We ran r2SCAN calculations in VASP for 8 crystals of space group P4/mmm, and the table gives their density, density of states near the Fermi level and mean nearest-neighbour distance. The mean atomic mass needs no calculation, since the formula already fixes it.

| crystal | density (g/cm³) | mean atomic mass (u) | DOS within 0.2 eV of the Fermi level (states/eV per atom) | mean nearest-neighbour distance (Å) |
|---|---|---|---|---|
| Ca2NbSnO6 | 4.96 | 38.8 | 0.37 | 2.17 |
| RbCu4Te3 | 6.25 | 90.3 | 0.32 | 2.74 |
| ZrTiN2 | 6.33 | 41.8 | 0.42 | 2.21 |
| SnSb | 6.90 | 120.2 | 0.52 | 3.06 |
| Al4CoNi2Pt | 8.10 | 59.9 | 0.44 | 2.50 |
| LaGa5Ir | 8.29 | 97.1 | 0.29 | 2.72 |
| TaAlW4Mo2 | 14.75 | 141.9 | 0.72 | 2.74 |
| GaPt6As | 17.81 | 164.4 | 0.65 | 2.77 |

There is a tendency for the density to be higher in crystals whose mean atomic mass is higher. Compare RbCu4Te3 with ZrTiN2. With 90.3 u, RbCu4Te3 has a higher mean atomic mass than ZrTiN2 (41.8 u), and still its density of 6.25 g/cm³ is lower than that of ZrTiN2, which is 6.33 g/cm³.

Density is obtained by dividing the mean atomic mass by the volume per atom. Taking u and Å³ as units, the quotient times 1.6605 is the density in g/cm³. Of all entries, GaPt6As has the highest density (17.81 g/cm³) and Ca2NbSnO6 the lowest density (4.96 g/cm³). These results do not show that each crystal can be made. Some of them exist only on paper.